Crystals that contain zirconium: mean nearest-neighbour distance and formation energy

Calculations with SevenNet-0 in SevenNet give the mean nearest-neighbour distance and formation energy of the 8 crystals that contain zirconium listed here. The mean atomic mass follows from the formula alone and does not come from the calculations.

| crystal | mean nearest-neighbour distance (Å) | mean atomic mass (u) | formation energy (eV/atom) |
|---|---|---|---|
| ZrTi2O6 (C2) | 1.84 | 31.4 | -3.06 |
| ZrSn3O8 (I-42m) | 2.05 | 47.9 | -1.99 |
| Zr3HfS8 (P-42m) | 2.58 | 59.1 | -1.39 |
| Zr3HfSe8 (P-42m) | 2.74 | 90.3 | -1.18 |
| ZrTaCN (R-3m) | 2.25 | 74.5 | -1.09 |
| ZrTa2NiSi4 (Pm) | 2.42 | 78.0 | -0.56 |
| Zr3HfAl12 (Amm2) | 2.83 | 48.5 | -0.47 |
| Zr2Au (I4/mmm) | 3.01 | 126.5 | -0.41 |

Crystals with a higher formation energy tend to have a larger mean nearest-neighbour distance as well. One counterexample is ZrTaCN, whose formation energy of -1.09 eV/atom is higher than that of Zr3HfS8 (-1.39 eV/atom), although its mean nearest-neighbour distance, 2.25 Å, is smaller than the 2.58 Å of Zr3HfS8. ZrTa2NiSi4 and Zr3HfSe8 also go against the trend. ZrTa2NiSi4 has the higher formation energy of the two, -0.56 eV/atom against -1.18 eV/atom, and still its mean nearest-neighbour distance is smaller, with 2.42 Å for ZrTa2NiSi4 and 2.74 Å for Zr3HfSe8.